# Mean nearest-neighbour distance, formation energy and density of crystals of space group Pmn2_1

Here we have calculated the mean nearest-neighbour distance, formation energy and density for 13 crystals of space group Pmn2_1, using LDA as the method and GPAW as the program, and collected the results in a table. The mean atomic mass is listed only for comparison, since it can be found from the formula without any calculation.

```
crystal   mean nearest-neighbour distance (Å)  formation energy (eV/atom)  mean atomic mass (u)  density (g/cm³)
PtIrGe2                                  2.45                      -0.465                133.14            14.39
IrSbS                                    2.43                      -0.576                115.35            10.35
NiPtGe2                                  2.39                      -0.432                 99.76            11.51
ZrHfAs4                                  2.68                      -0.896                 94.90             8.73
In2SeS                                   2.56                      -0.549                 85.17             6.04
GeSn2C                                   2.27                       0.549                 80.52             6.46
NiPdGe2                                  2.38                      -0.415                 77.59             9.10
WMoS4                                    2.39                      -0.889                 68.01             6.59
NiPdSiGe                                 2.35                      -0.484                 66.46             8.13
NiRuSiGe                                 2.35                      -0.486                 65.12             8.33
CoNiSiGe                                 2.26                      -0.506                 54.59             7.58
Cu3AsS4                                  2.23                      -0.324                 49.23             4.73
BeCdO2                                   1.77                      -1.981                 38.36             6.38
```

If we sort the table by density, PtIrGe2 comes out on top with 14.39 g/cm³, and Cu3AsS4 sits at the bottom with 4.73 g/cm³. There is a clear trend between the density and the mean atomic mass. On the whole, the crystals with a higher density also show a higher mean atomic mass. An exception can be found in NiRuSiGe and In2SeS. With 8.33 g/cm³, NiRuSiGe has a higher density than In2SeS with 6.04 g/cm³, yet its mean atomic mass (65.12 u) is lower than the mean atomic mass of In2SeS (85.17 u). It may seem surprising that In2SeS is less dense than NiRuSiGe when its atoms are heavier. The reason is that its volume per atom, 23.4 Å³, is larger than that of NiRuSiGe, 13.0 Å³. Because density is the mean atomic mass divided by this volume, the larger volume lowers the density. Two crystals can be alike in one property and quite different in another. GeSn2C and BeCdO2 have nearly the same density, 6.46 g/cm³ and 6.38 g/cm³, but their mean atomic mass differs clearly, at 80.52 u and 38.36 u.

These results do not tell us whether all of the crystals can really be made. Some of them have so far appeared only in calculations.